Using PBE calculations run in SIESTA 5.4.2, the defect formation energy and maximum gap near the Fermi level were determined for 9 oxygen vacancies. The results are shown below.

```
crystal,crystal structure,defect,defect formation energy (eV),max. gap near the Fermi level (eV)
SiO2,Pna2_1,"O vacancy (site 2 of 2), cell of 23 atoms",1.01,5.8
Na2CO3,C2/m,"O vacancy (site 1 of 2), cell of 35 atoms",4.70,3.0
BaTiSi3O9,P-6c2,"O vacancy (2-fold site), cell of 27 atoms",5.31,2.6
LiYO2,P2_1/c,"O vacancy (4-fold site), cell of 31 atoms",6.57,2.6
Zr3GeO8,I-42m,"O vacancy (3-fold site), cell of 23 atoms",6.08,2.4
AlInO3,R3c,"O vacancy, cell of 39 atoms",4.55,1.6
Mg4SnPbO8,F-43m,"O vacancy (next to 3 Mg and 1 Pb), cell of 27 atoms",1.75,0.9
ZnHgO2,P3m1,"O vacancy (4-fold site), cell of 35 atoms",2.65,0.5
Ba2AlSbO6,P4/mmm,"O vacancy (next to 2 Sb), cell of 29 atoms",2.67,0.2
```

Comparing the maximum gap near the Fermi level with the defect formation energy across the table reveals no clear trend. The defect formation energy ranges from 1.01 eV for the O vacancy in SiO2 to 6.57 eV for the O vacancy in LiYO2.

Only neutral defects are treated, and their energies are taken relative to the pure elements with which atoms are exchanged.